This table covers 14 point defects in crystals that contain cobalt. It shows maximum atomic spin moment and density of states near the Fermi level. Each value is an AM05 result from VASP. The geometry was not relaxed here. That step used PBEsol beforehand.

| crystal | crystal structure | defect | max. spin moment of an atom (μB) | DOS within 0.4 eV of the Fermi level (states/eV per atom) |
|---|---|---|---|---|
| TaNbCo4 | F-43m | Co-on-Nb antisite, cell of 24 atoms | 1.1 | 1.5 |
| Co3Si | P6_3/mmc | Fe-doped, cell of 24 atoms | 1.8 | 1.3 |
| CoNiPt2 | Cmmm | 25% Fe | 3.0 | 1.2 |
| Co | fcc | Zr-doped, cell of 27 atoms | 1.6 | 1.2 |
| Co2AuSn | Pmmm | 25% In, +1% biaxial strain in the (100) plane | 0.3 | 1.2 |
| Co2Pd | Immm | 25% Ni | 1.8 | 1.1 |
| Fe2Co3Ni2Pt | Pmmm | 25% Mn | 3.1 | 1.0 |
| LiCo2 | P6_3/mmc | Li-on-Co antisite (site 1 of 2), cell of 36 atoms | 1.6 | 1.0 |
| Co3Ni4Cu3 | P3m1 | 25% Pd | 1.8 | 0.9 |
| Co3Mo | P6_3/mmc | 25% W | 0.3 | 0.9 |
| Fe8Co3Ni | Pm-3m | In-doped, cell of 24 atoms | 2.7 | 0.9 |
| Ti2Al3Co | Pmm2 | 16.7% Ga | 0.8 | 0.8 |
| Fe5Co3 | Im-3m | Ni-doped, cell of 32 atoms | 2.6 | 0.7 |
| TaAlCo2 | Heusler | Pb-doped, cell of 32 atoms | 0.9 | 0.7 |

Density of states near the Fermi level and maximum atomic spin moment do not follow each other in any clear way in this set.